Volume per atom and transverse speed of sound computed for crystals that contain arsenic

For 7 crystals that contain arsenic, volume per atom and transverse speed of sound were calculated with SevenNet-0+D3(BJ) using SevenNet 0.13.0 and are tabulated below.

| crystal | volume per atom (Å³) | transverse speed of sound (km/s) |
|---|---|---|
| AlIn6As6P (Cm) | 27.0 | 1.90 |
| SbAsTe2S (R3m) | 26.8 | 1.02 |
| Al2BiAs (P-4m2) | 26.7 | 1.81 |
| ZnGa2SiAs4 (I-42m) | 22.3 | 2.11 |
| ZnAl2SiAs4 (I-42m) | 22.2 | 2.51 |
| Al2AsP (R3m) | 21.5 | 3.25 |
| AlIn2AsN2 (Cm) | 17.6 | 2.03 |

The transverse speed of sound is highest for Al2AsP (3.25 km/s) and lowest for SbAsTe2S (1.02 km/s). A larger volume per atom tends to go with a lower transverse speed of sound, with some exceptions. ZnAl2SiAs4 is an exception: its volume per atom is larger than that of AlIn2AsN2 (22.2 Å³ against 17.6 Å³), yet its transverse speed of sound is higher (2.51 km/s against 2.03 km/s).